## Computed minimum direct gap and ionisation energy across films with (110) faces

The table lists the minimum direct gap and ionisation energy of 11 films with (110) faces, calculated with r2SCAN in GPAW. Before these calculations, the structures were relaxed with PBE, which is a different method.

```
crystal       crystal structure                     film  minimum direct gap (eV)  ionisation energy (eV)
NaCl(110)             rock salt                   10.0 Å                      5.0                     6.5
ScPO4(110)             I4_1/amd                    4.7 Å                      4.6                     8.2
CsI(110)              rock salt                   16.7 Å                      4.1                     5.4
SiSe2(110)                I-42d                    6.0 Å                      2.1                     6.4
AlAs(110)           zinc blende                   16.2 Å                      2.0                     5.6
SiGe(110)           zinc blende          6.0 Å, H-capped                      1.8                     4.9
GaCuTe2(110)              I-42d                    4.3 Å                      1.6                     5.2
InP(110)            zinc blende                    6.3 Å                      1.4                     5.4
GaAs(110)                     –  10 Å, As at the surface                      1.3                     5.2
CuInS2(110)               I-42d                    9.9 Å                      0.8                     5.2
ZrGeTe4(110)             Cmc2_1                   11.5 Å                      0.6                     4.9
```

NaCl(110) and SiSe2(110) match closely in ionisation energy (6.5 eV, 6.4 eV) but not in minimum direct gap (5.0 eV, 2.1 eV). A higher ionisation energy generally goes with a larger minimum direct gap, although not in every case. A departure from this pattern appears for GaAs(110) and SiGe(110). The ionisation energy is higher for GaAs(110) (5.2 eV) than for SiGe(110) (4.9 eV), yet the minimum direct gap is smaller for GaAs(110) (1.3 eV) than for SiGe(110) (1.8 eV).